### Density of states near the Fermi level, surface energy and work function in films with (110) faces

Listed here are 12 films with (110) faces with their density of states near the Fermi level, surface energy and work function, as calculated with PBE in Quantum ESPRESSO 7.5.

| crystal | crystal structure | film | DOS within 0.2 eV of the Fermi level (states/eV per atom) | surface energy (J/m²) | work function (eV) |
|---|---|---|---|---|---|
| Au(110) | bcc | 7.0 Å | 0.32 | 0.80 | 5.249 |
| Pd(110) | fcc | 9.7 Å | 2.35 | 1.66 | 4.909 |
| Al2PtRh(110) | P4/mmm | 6.6 Å | 0.33 | 1.21 | 4.841 |
| MnFeCoPt(110) | P4mm | 6.1 Å | 0.64 | 1.85 | 4.763 |
| IrMo(110) | Pmma | 10.6 Å | 0.90 | 3.06 | 4.477 |
| Co(110) | fcc | 5.0 Å | 1.23 | 2.47 | 4.420 |
| MoSiGe(110) | I4mm | 7.0 Å | 0.71 | 1.87 | 4.217 |
| NbAlCo2(110) | P4/mmm | 4.0 Å | 1.01 | 2.08 | 4.159 |
| TiC(110) | rock salt | 9.2 Å | 0.37 | 3.61 | 3.767 |
| HfTiSi4(110) | F222 | 4.3 Å | 0.49 | 1.84 | 3.619 |
| YCu(110) | CsCl type | 7.4 Å | 0.92 | 1.09 | 3.217 |
| SrHfZn2(110) | P4/mmm | 7.4 Å | 0.86 | 0.78 | 3.161 |

Sorting the crystals by density of states near the Fermi level brings no clear order into their surface energy.